For 16 crystals of three elements, we calculated the minimum optical phonon frequency, effective hole mass and longitudinal speed of sound with PBEsol in the unnamed plane-wave code, and the results are gathered in the table below.

| crystal | min. optical phonon at Γ (cm⁻¹) | hole mass (mₑ) | longitudinal speed of sound (km/s) |
|---|---|---|---|
| GeSb2O6 (R3) | 98 | 2.7 | 4.5 |
| AlInO3 (R3c) | 144 | 2.7 | 7.2 |
| AlFeO3 (R32) | 209 | 2.6 | 8.6 |
| Sr3TeO6 (R-3) | 93 | 2.0 | 5.4 |
| Mg2AsN3 (Cmc2_1) | 181 | 1.3 | 7.8 |
| ZrSi7C8 (Pm) | 105 | 1.1 | 10.0 |
| Rb4Br3Cl (Im-3m) | 25 | 1.1 | 2.8 |
| Sc2ZnO4 (spinel) | 110 | 0.9 | 7.7 |
| ScInO3 (R-3c) | -155 | 0.8 | 6.4 |
| ZnBeS2 (I-42d) | 112 | 0.6 | 6.6 |
| KInSe2 (R-3m) | 90 | 0.5 | 3.7 |
| Al2GeSe (I-42d) | 79 | 0.5 | 5.3 |
| Zn5Cd2S7 (R3m) | 29 | 0.5 | 4.9 |
| AlGa5N6 (R3) | 143 | 0.5 | 7.7 |
| HfRhP (half-Heusler) | 214 | 0.3 | 5.1 |
| Al3AsP2 (Imm2) | 106 | 0.3 | 7.0 |

For this set of crystals, the effective hole mass and the longitudinal speed of sound vary without any clear link between them. The 6 crystals that contain oxygen have a mean effective hole mass of 2.0 mₑ, while the others have a mean of 0.7 mₑ. Some of the phonon frequencies in the table are listed as negative numbers. By convention, these are imaginary frequencies, and their presence means the structure is not stable as it stands.